## Calculated density and minimum direct gap for crystals that contain zinc

Logged here are 15 crystals that contain zinc with their density and minimum direct gap, computed at the PBE level using VASP. The mean atomic mass given in the table is simply taken from the formula of each crystal.

| crystal | structure | mean atomic mass (u) | density (g/cm³) | minimum direct gap (eV) |
|---|---|---|---|---|
| Zn3CdSe4 | R3m | 78 | 5.2 | 0.73 |
| Zn3SiO5 | P4/nmm | 34 | 5.1 | 1.74 |
| LiZnAlF6 | P-31c | 24 | 3.7 | 5.68 |
| MgZnBr4 | Cmmm | 68 | 4.1 | 2.16 |
| Zn5Pb2SeS6 | R3m | 72 | 5.0 | 1.09 |
| ZnF2 | fluorite | 34 | 5.2 | 4.00 |
| CaZn2P2 | P-3m1 | 47 | 4.0 | 0.99 |
| CaZnIN | R3m | 62 | 5.1 | 0.21 |
| ZnIn2SnO6 | R-3 | 51 | 6.5 | 0.97 |
| Na2ZnS2 | P2_1/c | 35 | 2.7 | 2.30 |
| Zn3AlGaO6 | R3m | 35 | 5.2 | 1.20 |
| Ca2Zn2CdO5 | R3m | 40 | 4.3 | 0.99 |
| Mg2ZnAsP | P3m1 | 44 | 3.7 | 0.95 |
| YNbZn2O6 | Cc | 41 | 5.0 | 3.37 |
| Mg3ZnSi2O8 | R-3m | 23 | 3.9 | 3.52 |

On the whole, crystals with a larger minimum direct gap have a lower mean atomic mass. The tendency is not without exceptions. It does not hold for MgZnBr4 against Ca2Zn2CdO5: minimum direct gap 2.16 eV against 0.99 eV, but mean atomic mass 68 u against 40 u, so the mean atomic mass of MgZnBr4 is higher. Minimum direct gap runs from 0.21 eV for CaZnIN up to 5.68 eV for LiZnAlF6. Averaged over the 3 crystals that contain calcium, the minimum direct gap is 0.73 eV. For the remainder the average is 2.31 eV.

With PBE, volumes generally run slightly above measured values and densities slightly below.